Listed here are 14 crystals of the CsCl type with their bulk modulus and lattice parameter a, all calculated at the PET-OMAD-S level using UPET.

| crystal | bulk modulus (GPa) | a (Å) |
|---|---|---|
| GaNi | 152.7 | 2.876 |
| NiGe | 140.2 | 2.935 |
| PdSi | 164.7 | 3.027 |
| TiCu | 130.7 | 3.036 |
| ZnAu | 130.2 | 3.126 |
| TaMo | 214.9 | 3.195 |
| TaNb | 159.7 | 3.278 |
| ScZn | 74.9 | 3.300 |
| MgHg | 52.4 | 3.435 |
| YAu | 89.1 | 3.547 |
| CaHg | 39.0 | 3.718 |
| CaCd | 36.2 | 3.767 |
| SrHg | 31.4 | 3.914 |
| CsAu | 15.3 | 4.159 |

The bulk modulus ranges from 15.3 GPa for CsAu to 214.9 GPa for TaMo. On the whole, the bulk modulus is lower where the lattice parameter a is larger. Compare TaMo and NiGe: 3.195 Å against 2.935 Å for the lattice parameter a, but 214.9 GPa against 140.2 GPa for the bulk modulus, so the bulk modulus of TaMo is higher despite its larger lattice parameter a. Although their lattice parameters a are close, at 3.278 Å for TaNb and 3.300 Å for ScZn, the bulk moduli differ clearly: 159.7 GPa against 74.9 GPa.